### Electron affinity and surface energy in a set of films that contain oxygen

For 17 films that contain oxygen, the table gives the electron affinity and surface energy. These values come from calculations with PBE, carried out in Quantum ESPRESSO.

\begin{tabular}{lrrrr}
\hline
crystal & crystal structure & film & electron affinity (eV) & surface energy (J/m²) \\
\hline
Ba2SnO4(001) & I4/mmm & 6.7 Å & 1.430 & 0.48 \\
LaSO(110) & Cmce & 8.1 Å & 1.850 & 0.82 \\
Y2Si2O7(110) & C2/m & 16.3 Å & 2.040 & 0.92 \\
MgO(110) & zinc blende & 9.8 Å & 2.677 & 1.30 \\
LiTaO3(11-20) & R-3 & 10.5 Å & 2.928 & 0.91 \\
SnPbO2(11-20) & R3m & 5.7 Å & 3.240 & 0.01 \\
Li2CrO3(001) & C2/c & 9.3 Å & 3.395 & 1.20 \\
Ba2ZnMoO6(110) & Fm-3m & 8.7 Å & 3.798 & 0.71 \\
SiGeN2O(100) & P2\_1 & 14.5 Å & 3.861 & 1.60 \\
TaSi2BiO8(100) & I-4m2 & 6.9 Å & 3.904 & 0.46 \\
CaMnO3(100) & Pnma & 5.4 Å & 4.306 & 0.82 \\
GaInCu2O4(11-20) & P-3m1 & 4.8 Å & 4.386 & 0.78 \\
HfSnO4(010) & Cmmm & 6.9 Å & 4.896 & 0.91 \\
SiO2(0001) & P3\_221 & 7.4 Å & 4.910 & 2.23 \\
CrO2(001) & P4\_2/mnm & 7.3 Å & 6.339 & 1.41 \\
GeSnO4(100) & Cmmm & 6.5 Å & 7.033 & 0.79 \\
LiBiO3(11-20) & R-3c & 10.9 Å & 7.211 & 0.98 \\
\hline
\end{tabular}

- Of all the crystals listed, SiO2(0001) has the highest surface energy (2.23 J/m²) and SnPbO2(11-20) the lowest (0.01 J/m²).
- In this set, the surface energy does not follow the electron affinity in any recognisable way.
- The 4 crystals that contain tin have a mean surface energy of 0.55 J/m², the others one of 1.09 J/m².
- By electron affinity alone, HfSnO4(010) (4.896 eV) and SiO2(0001) (4.910 eV) are hard to tell apart. Their surface energies, 0.91 J/m² and 2.23 J/m², are clearly different.